For 9 crystals that contain nitrogen, the longitudinal speed of sound, mean nearest-neighbour distance and bulk modulus are given in the following table. The values were obtained from calculations with rVV10 in the unnamed code.

| crystal | longitudinal speed of sound (km/s) | mean nearest-neighbour distance (Å) | bulk modulus (GPa) |
|---|---|---|---|
| ZnCdC2N4 (R-3m) | 5.432 | 1.503 | 100 |
| Ag2C2SN2O (Pm) | 2.435 | 1.485 | 17 |
| Cu2C2SN2O (Pm) | 2.776 | 1.421 | 16 |
| TiN (rock salt) | 9.834 | 2.136 | 269 |
| ZrN (rock salt) | 7.849 | 2.313 | 242 |
| CuH12C4N20Cl2 (P4nc) | 4.233 | 1.241 | 23 |
| BN (wurtzite) | 15.913 | 1.573 | 362 |
| ThN (rock salt) | 5.019 | 2.608 | 173 |
| ZnCdC2N4 (P-3m1) | 5.454 | 1.504 | 100 |

- In general, the longitudinal speed of sound tends to be higher where the bulk modulus is higher. This is a tendency, not a strict rule.
- The trend does not hold everywhere. Compared with ZnCdC2N4 (P-3m1), ThN has a higher bulk modulus (173 GPa against 100 GPa), but its longitudinal speed of sound is lower (5.019 km/s against 5.454 km/s).
- A mean longitudinal speed of sound of 4.066 km/s is found for the 5 crystals that contain carbon, and one of 9.654 km/s for all the others.
- The highest longitudinal speed of sound in the table is found for BN (15.913 km/s), and the lowest longitudinal speed of sound for Ag2C2SN2O (2.435 km/s).